For 9 crystals of space group Pmn2_1 that contain oxygen, the table gives minimum direct gaps. The values come from r2SCAN calculations run in GPAW 26.7.0. Mean atomic masses come straight from the formulas, not from the calculations.

| crystal | mean atomic mass (u) | minimum direct gap (eV) |
|---|---|---|
| CdSnO2 | 65.8 | 1.1 |
| TiWO5 | 44.5 | 1.8 |
| FeOF | 30.3 | 1.9 |
| TiSiO4 | 23.3 | 2.0 |
| ZrGeO4 | 38.0 | 2.6 |
| CdSeO4 | 42.6 | 3.1 |
| HfSnO4 | 60.2 | 3.1 |
| ZrSiO4 | 30.6 | 3.1 |
| LaLu2AlO6 | 61.2 | 4.2 |

Across these crystals, knowing the mean atomic mass says little about the minimum direct gap. Minimum direct gap ranges from 1.1 eV for CdSnO2 up to 4.2 eV for LaLu2AlO6.